# Crystals that contain aluminium, calculated Fermi velocity, formation energy, volume per atom and density of states near the Fermi level

Below are Fermi velocity, formation energy, volume per atom and density of states near the Fermi level of 7 crystals that contain aluminium. All values come from PBE calculations in VASP 6.6.1.

| crystal | mean Fermi velocity (×10⁵ m/s) | formation energy (eV/atom) | volume per atom (Å³) | DOS within 0.2 eV of the Fermi level (states/eV per atom) |
|---|---|---|---|---|
| ZrHfAlCu (F-43m) | 2.273 | 0.20 | 18.391 | 1.7 |
| TiAl2Cu (R3m) | 3.114 | -0.08 | 15.359 | 0.6 |
| NbAlC2 (R-3m) | 6.733 | -0.09 | 10.544 | 0.2 |
| TiTaAl2 (P2/m) | 2.839 | -0.14 | 17.011 | 0.9 |
| TiNbAl2 (R-3m) | 2.876 | -0.15 | 17.108 | 0.9 |
| Al2FeRu (P4/mmm) | 3.486 | -0.48 | 12.780 | 0.9 |
| TiAlRu2 (P4/mmm) | 3.776 | -0.73 | 14.092 | 0.6 |

The volume per atom ranges from 10.544 Å³ for NbAlC2 to 18.391 Å³ for ZrHfAlCu. Crystals with a larger volume per atom mostly have a lower Fermi velocity. TiNbAl2 departs from this. Its volume per atom is larger than that of TiTaAl2 (17.108 Å³ against 17.011 Å³), yet its Fermi velocity is higher (2.876 ×10⁵ m/s against 2.839 ×10⁵ m/s).